**Data on minimum direct gap and density for crystals that contain selenium**

The table lists minimum direct gap and density for 8 crystals that contain selenium, calculated with PBE+D4 in the unnamed code.

```
crystal           minimum direct gap (eV)  density (g/cm³)
KLiSe (P4/nmm)                      2.668              2.9
Na2Se (P6_3/mmc)                    1.144              3.1
Al2TeSe (R3m)                       1.257              4.0
GaSe (P6_3mc)                       0.823              5.1
Ga2TeSe (R3m)                       0.265              5.4
Zn2TeSe (R3m)                       0.575              5.5
Cd2TeSe (R3m)                       0.232              5.7
Sb2Se3 (Pnma)                       0.834              6.0
```

- The table shows a tendency for the minimum direct gap to be smaller in crystals whose density is higher.
- An exception is Sb2Se3: its density is higher than that of Ga2TeSe (6.0 g/cm³ against 5.4 g/cm³), but its minimum direct gap is larger (0.834 eV against 0.265 eV).
- Of all entries, Sb2Se3 has the highest density, 6.0 g/cm³, and KLiSe the lowest density, 2.9 g/cm³.